### Table: maximum shift of a host atom and outward shift of the neighbours for mercury vacancies

What follows are 18 mercury vacancies with their maximum shift of a host atom and outward shift of the neighbours. Every value comes from our own PBE calculations in VASP 6.6.1.

```
crystal       crystal structure                                               defect  max. shift of a host atom (Å)  mean outward shift of neighbours (Å)
InHg                       R-3m                         Hg vacancy, cell of 31 atoms                           0.23                                 -0.04
Hg                       P6/mmm          Hg vacancy (14-fold site), cell of 26 atoms                           0.15                                 -0.03
Hg3Te2S                    P3m1          Hg vacancy (next to 4 Te), cell of 23 atoms                           0.31                                 -0.29
ZnHg4Te5                    R3m           Hg vacancy (site 4 of 4), cell of 29 atoms                           0.30                                 -0.25
NaLiHg                    P-6m2                         Hg vacancy, cell of 35 atoms                           0.03                                  0.01
Ti3Hg                     Pm-3n                         Hg vacancy, cell of 31 atoms                           0.02                                 -0.02
HgPd                     P4/mmm                         Hg vacancy, cell of 31 atoms                           0.16                                 -0.04
ZnHg2S3                    P3m1           Hg vacancy (site 1 of 2), cell of 23 atoms                           0.18                                 -0.14
MnHg                  CsCl type                         Hg vacancy, cell of 31 atoms                           0.09                                 -0.09
Hg2SeS                     P3m1  Hg vacancy (next to 1 S and 3 Se), cell of 35 atoms                           0.27                                 -0.24
LiHg3                  P6_3/mmc                         Hg vacancy, cell of 23 atoms                           0.34                                 -0.09
ZnHgTeSe                    R3m                         Hg vacancy, cell of 27 atoms                           0.47                                 -0.37
ZnHgTeS                    P3m1                         Hg vacancy, cell of 35 atoms                           0.25                                 -0.12
HgCdSe2                    P3m1                         Hg vacancy, cell of 35 atoms                           0.19                                 -0.18
MgHg2                    I4/mmm                         Hg vacancy, cell of 26 atoms                           0.59                                 -0.09
Mg3HgO4                    Cmmm                         Hg vacancy, cell of 31 atoms                           0.13                                  0.04
MgZn2Hg3S6                 P3m1           Hg vacancy (site 2 of 3), cell of 35 atoms                           0.22                                 -0.18
Mg2Cd3Hg3Se8               P222           Hg vacancy (site 1 of 2), cell of 31 atoms                           0.18                                 -0.16
```

The largest maximum shift of a host atom belongs to the Hg vacancy in MgHg2, with 0.59 Å, and the smallest maximum shift of a host atom to the Hg vacancy in Ti3Hg, with 0.02 Å. Crystals with a larger outward shift of the neighbours tend to have a smaller maximum shift of a host atom, though this is a tendency and not a strict rule.

An exception to watch for is the Hg vacancy in LiHg3. Its outward shift of the neighbours of -0.09 Å is above the -0.18 Å of the Hg vacancy in HgCdSe2, and still its maximum shift of a host atom (0.34 Å) is larger than that of the Hg vacancy in HgCdSe2 (0.19 Å). For the 4 entries that contain tellurium, the mean maximum shift of a host atom comes to 0.33 Å. For all other entries it is 0.20 Å.